We ran PBE calculations in Quantum ESPRESSO 7.5 on 14 crystals of space group Pmn2_1, and the table shows the resulting volume per atom and density. The mean atomic mass in the table was not calculated but simply worked out from each formula.

| crystal | volume per atom (Å³) | mean atomic mass (u) | density (g/cm³) |
|---|---|---|---|
| Li3BiO4 | 12.37 | 37 | 4.931 |
| TiNbB2 | 11.09 | 41 | 6.078 |
| Al2SeS | 25.51 | 41 | 2.686 |
| InAlN2 | 13.06 | 42 | 5.399 |
| BaSrZr2O6 | 14.66 | 50 | 5.701 |
| NiPdSi2 | 13.71 | 55 | 6.699 |
| NiPdGe2 | 15.21 | 78 | 8.469 |
| CoAuSi2 | 14.30 | 78 | 9.060 |
| NaBiSeS | 25.26 | 86 | 5.637 |
| MgZnTe2 | 31.93 | 86 | 4.484 |
| PdPtSi2 | 15.20 | 89 | 9.768 |
| GaNi2Bi | 16.30 | 99 | 10.088 |
| SrHfRu2Ge2 | 19.41 | 102 | 8.747 |
| Pt2GePb | 19.37 | 167 | 14.360 |

The density and the mean atomic mass broadly move together here, with a higher density typically paired with a higher mean atomic mass. TiNbB2 and MgZnTe2 break the pattern: TiNbB2 has the higher density of the two (6.078 g/cm³ versus 4.484 g/cm³), and still its mean atomic mass (41 u) is lower than that of MgZnTe2 (86 u). The comparison between MgZnTe2 and TiNbB2 shows that heavier atoms do not guarantee a higher density. In MgZnTe2 the volume per atom is 31.93 Å³ against 11.09 Å³, which is enough to make it the less dense crystal, as density is mean atomic mass over volume per atom. Splitting the table helps here: the 3 crystals that contain germanium reach a mean density of 10.525 g/cm³, and the remaining ones 6.412 g/cm³.